### Table of net spin moments per atom for crystals of two elements

For 7 crystals of two elements I computed net spin moments per atom at the MVS level in VASP. The table gives the values. For the structures, I used those obtained earlier by relaxation with PBEsol. The mean atomic mass is not a result of the calculations. It follows directly from the formula.

| crystal | structure | mean atomic mass (u) | net moment per atom (μB) |
|---|---|---|---|
| MnGa4 | Im-3m | 67 | 0.165 |
| CoNi7 | Fm-3m | 59 | 0.906 |
| Co5Cu3 | R-3m | 61 | 1.154 |
| CoO | rock salt | 37 | 1.500 |
| Mn3Si | Fm-3m | 48 | 1.760 |
| MnCo | CsCl type | 57 | 2.466 |
| Gd2O3 | P-3m1 | 72 | 2.800 |

I see no clear relation between the mean atomic mass and the net spin moment per atom in this table. The largest net spin moment per atom in the table belongs to Gd2O3 (2.800 μB), the smallest to MnGa4 (0.165 μB).